Crystals that contain sodium, computed band gaps

Below are band gaps of 17 crystals that contain sodium. The values come from r2SCAN calculations run in Quantum ESPRESSO 7.5. Geometry came from a prior PBE relaxation. The mean atomic mass column comes from the chemical formula, not from the calculations. Not all of these crystals are known to be makeable. Some are purely hypothetical, and these calculations cannot tell which can be made.

| crystal | structure | band gap (eV) | mean atomic mass (u) |
|---|---|---|---|
| NaLiSO | P3m1 | 0.56 | 19.50 |
| NaLiV2O4 | P-3m1 | 0.89 | 24.48 |
| NaSi | I4_1/acd | 0.97 | 25.54 |
| NaS | P6_3/mmc | 1.55 | 27.52 |
| Na5AgF6 | P2/m | 3.04 | 28.07 |
| Na2FeCoO4 | P-3m1 | 0.00 | 28.09 |
| Na2CoNiO4 | P-3m1 | 0.00 | 28.45 |
| NaCuF2 | P4/mmm | 0.00 | 31.13 |
| NaNbO3 | R3c | 3.25 | 32.78 |
| NaFeP2S7 | C2 | 0.00 | 33.20 |
| NaLiNbPS6 | R3 | 0.89 | 34.62 |
| NaLiNbVS6 | R3 | 0.91 | 36.61 |
| Na2TaNbO6 | P4mm | 2.13 | 41.58 |
| Na2YAuF6 | Fm-3m | 1.18 | 44.58 |
| RbNaHI | P4mm | 3.78 | 59.09 |
| NaCuBr2 | P4/mmm | 0.73 | 61.59 |
| KNaAu4 | P6_3mc | 0.00 | 141.66 |

Similar mean atomic mass does not mean similar band gap. NaNbO3: 32.78 u, 3.25 eV. NaFeP2S7: 33.20 u, 0.00 eV. Sorting by mean atomic mass gives no recognisable pattern in band gap.